The table lists the minimum direct gap and elastic constant C44 of 13 crystals of space group I-4m2 that contain phosphorus. All values were calculated with PBE in VASP 6.6.1.

```
crystal,minimum direct gap (eV),C44 (GPa)
Al2TlP3,1.0,48.92
AlGa4P5,1.6,63.70
Al3Sb2P,0.8,40.86
Ga2TlP3,0.3,50.03
AlIn2As2P,0.4,41.26
In5AsP4,0.2,39.29
Al4GaP5,1.7,61.34
AlIn2SbP2,0.3,34.29
AlIn2P3,1.2,46.29
Ga3As2P,0.6,54.95
B3PN2,1.6,285.46
Al3P2N,0.8,69.28
AlGa2P3,1.8,62.72
```

In most pairs of crystals, the one with the larger minimum direct gap also has the higher elastic constant C44. Check Al3Sb2P and Ga2TlP3 for yourself. Al3Sb2P has the larger minimum direct gap (0.8 eV, against 0.3 eV for Ga2TlP3), yet its elastic constant C44 (40.86 GPa) is lower than that of Ga2TlP3 (50.03 GPa). In elastic constant C44, B3PN2 leads the table with 285.46 GPa. AlIn2SbP2 comes last with 34.29 GPa.